## Crystals of space group Pmm2: Fermi velocity, formation energy, mean nearest-neighbour distance and density

In this section I turn to 8 crystals of space group Pmm2. Their Fermi velocity, formation energy, mean nearest-neighbour distance and density, as listed below, come from calculations with vdW-DF-cx that I carried out in SIESTA.

<table>
<tr><th>crystal</th><th>mean Fermi velocity (×10⁵ m/s)</th><th>formation energy (eV/atom)</th><th>mean nearest-neighbour distance (Å)</th><th>density (g/cm³)</th></tr>
<tr><td>Ta3Zn</td><td>3.0</td><td>0.148</td><td>2.7734</td><td>14.83</td></tr>
<tr><td>Hf3Zn</td><td>2.2</td><td>-0.019</td><td>2.9760</td><td>12.64</td></tr>
<tr><td>WMoN2</td><td>5.5</td><td>-0.646</td><td>2.1705</td><td>12.60</td></tr>
<tr><td>HfSiSnC</td><td>3.4</td><td>0.413</td><td>2.1801</td><td>7.65</td></tr>
<tr><td>TiNbN2</td><td>2.8</td><td>-1.691</td><td>2.1729</td><td>6.85</td></tr>
<tr><td>SiSnPbC</td><td>8.7</td><td>0.419</td><td>2.2248</td><td>6.72</td></tr>
<tr><td>NbSiSnC</td><td>3.4</td><td>0.522</td><td>2.1494</td><td>6.15</td></tr>
<tr><td>TiSiSnC</td><td>2.4</td><td>0.452</td><td>2.1500</td><td>4.93</td></tr>
</table>

A larger mean nearest-neighbour distance goes, in most cases, with a higher density. A counterexample: SiSnPbC (mean nearest-neighbour distance 2.2248 Å, density 6.72 g/cm³) and WMoN2 (mean nearest-neighbour distance 2.1705 Å, density 12.60 g/cm³). The mean nearest-neighbour distance of SiSnPbC is larger, yet its density is lower. Although the mean nearest-neighbour distance of WMoN2 (2.1705 Å) is close to that of NbSiSnC (2.1494 Å), their densities differ markedly, at 12.60 g/cm³ and 6.15 g/cm³.